# Maximum shift of a host atom and outward shift of the neighbours of hafnium vacancies

For 6 hafnium vacancies, the table gives the maximum shift of a host atom and outward shift of the neighbours as calculated with r2SCAN in VASP.

\begin{tabular}{lrrrr}
\hline
crystal & crystal structure & defect & max. shift of a host atom (Å) & mean outward shift of neighbours (Å) \\
\hline
SrHfSb2 & R-3m & Hf vacancy, cell of 27 atoms & 0.09 & 0.009 \\
HfSiC2 & R3m & Hf vacancy, cell of 27 atoms & 0.21 & 0.013 \\
HfTa2NbC4 & Cmmm & Hf vacancy, cell of 31 atoms & 0.11 & 0.033 \\
HfNbCN & R3m & Hf vacancy, cell of 27 atoms & 0.18 & 0.081 \\
HfN & rock salt & Hf vacancy, cell of 53 atoms & 0.08 & 0.083 \\
HfV2 & cubic Laves & Hf vacancy, cell of 23 atoms & 0.19 & 0.115 \\
\hline
\end{tabular}

We find no clear link between maximum shift of a host atom and outward shift of the neighbours in these data. The outward shift of the neighbours ranges from 0.009 Å for the Hf vacancy in SrHfSb2 to 0.115 Å for the Hf vacancy in HfV2.